## Films with (110) faces that contain arsenic: electron affinity, band gap and ionisation energy

The table lists the electron affinity, band gap and ionisation energy of 9 films with (110) faces that contain arsenic. All values were calculated with PBE0@PBE in GPAW 26.7.0. The crystal structures were relaxed beforehand with PBE.

| crystal | crystal structure | film | electron affinity (eV) | band gap (eV) | ionisation energy (eV) |
|---|---|---|---|---|---|
| Cd2As2O7(110) | C2/m | 16.7 Å | 4.79 | 4.2 | 9.0 |
| AlAs(110) | zinc blende | 10.1 Å | 4.05 | 2.1 | 6.1 |
| B7As2P5(110) | – | 11 Å, As at the surface | 4.21 | 1.8 | 6.0 |
| GaAs(110) | zinc blende | 16.3 Å | 3.67 | 1.9 | 5.6 |
| InAs(110) | – | 13 Å, As at the surface | 4.07 | 1.5 | 5.5 |
| Al5Sb2As3(110) | – | 10 Å, Sb at the surface | 3.99 | 1.5 | 5.5 |
| Ga5Sb3As2(110) | – | 11 Å, As at the surface | 3.76 | 1.5 | 5.3 |
| In3SbAs2(110) | – | 13 Å, Sb at the surface | 3.91 | 1.3 | 5.2 |
| Na2LiGaAs2(110) | Cmce | 13.9 Å | 2.89 | 2.0 | 4.8 |

The electron affinity of Cd2As2O7(110) is the largest in this set, at 4.79 eV. At the other end, Na2LiGaAs2(110) has an electron affinity of 2.89 eV. Crystals with a higher ionisation energy tend to have a larger electron affinity. The trend is not strict.

GaAs(110) and In3SbAs2(110) run against this trend. GaAs(110) has the higher ionisation energy (5.6 eV against 5.2 eV). Yet its electron affinity is smaller, at 3.67 eV against 3.91 eV. The 3 crystals that contain gallium have a mean electron affinity of 3.44 eV. For the others, the mean is 4.17 eV.